**Crystals with the fcc structure: calculated product of resistivity and mean free path and Drude plasma energy**

Calculations with PBEsol in Elk 10.4.9 provided the product of resistivity and mean free path and Drude plasma energy of 8 crystals with the fcc structure, which are listed in the table below. All calculations start from structures relaxed beforehand with PBE.

| crystal | resistivity × mean free path (×10⁻¹⁶ Ω m²) | Drude plasma energy (eV) |
|---|---|---|
| Pd | 4.268 | 7.088 |
| Re | 4.567 | 9.405 |
| Cu | 6.766 | 8.838 |
| Pb | 8.491 | 8.947 |
| Al | 4.994 | 12.480 |
| Ir | 3.760 | 10.398 |
| Pt | 3.530 | 8.526 |
| Au | 8.666 | 8.688 |

The Drude plasma energy ranges from 7.088 eV for Pd to 12.480 eV for Al. The values in the table reveal no clear connection between Drude plasma energy and product of resistivity and mean free path. The product of resistivity and mean free path of Pt is 3.530 ×10⁻¹⁶ Ω m² and that of Au is 8.666 ×10⁻¹⁶ Ω m², a clear difference, even though their Drude plasma energy is nearly equal at 8.526 eV and 8.688 eV.